# Calculated lattice parameter a, Poisson's ratio and transverse speed of sound for crystals of space group P4/mmm that contain titanium

Calculations with PET-MAD-S 1.6 in UPET supplied the lattice parameter a, Poisson's ratio and transverse speed of sound for the 17 crystals of space group P4/mmm that contain titanium listed here.

```
crystal	a (Å)	Poisson's ratio	transverse speed of sound (km/s)
TiNbC2	3.1236	0.206	5.323
TiVCN	2.9644	0.250	5.171
Na2TiCrO6	3.7597	0.261	5.171
Na2TiMoO6	3.8495	0.255	4.978
TiNbAl6	3.8308	0.171	4.814
HfTiC2	3.1879	0.186	4.406
Na2TiWO6	3.8526	0.256	4.341
HfTiCN	3.1337	0.233	4.221
HfTiN2	3.1171	0.252	3.769
Ti4Al5Ag	2.8277	0.272	3.586
Ti2RuMo	3.0866	0.326	2.875
TiTaAl2	2.8209	0.334	2.580
TiTaRu2	3.1227	0.294	2.568
TiCuRu2	3.0661	0.365	2.440
MgZr2Ti	3.0852	0.335	2.266
Ti3Cu2W	3.1463	0.375	2.087
TiTa2Nb2Ru5	3.1303	0.371	2.085
```

Broadly speaking, Poisson's ratio and transverse speed of sound move in opposite directions in this table. One departure from the rule concerns Na2TiCrO6 and HfTiCN. Although Na2TiCrO6 has the higher Poisson's ratio (0.261, compared with 0.233), its transverse speed of sound of 5.171 km/s is higher than the 4.221 km/s of HfTiCN. Also at odds with the trend are TiVCN and HfTiC2. The Poisson's ratio of TiVCN, 0.250, is higher than that of HfTiC2, 0.186, whereas the transverse speed of sound of TiVCN, 5.171 km/s, is higher than the 4.406 km/s found for HfTiC2. Among these crystals, TiNbC2 has the highest transverse speed of sound, at 5.323 km/s, and TiTa2Nb2Ru5 the lowest, at 2.085 km/s. A mean transverse speed of sound of 2.492 km/s is found for the 4 entries that contain ruthenium, compared with 4.055 km/s for the rest.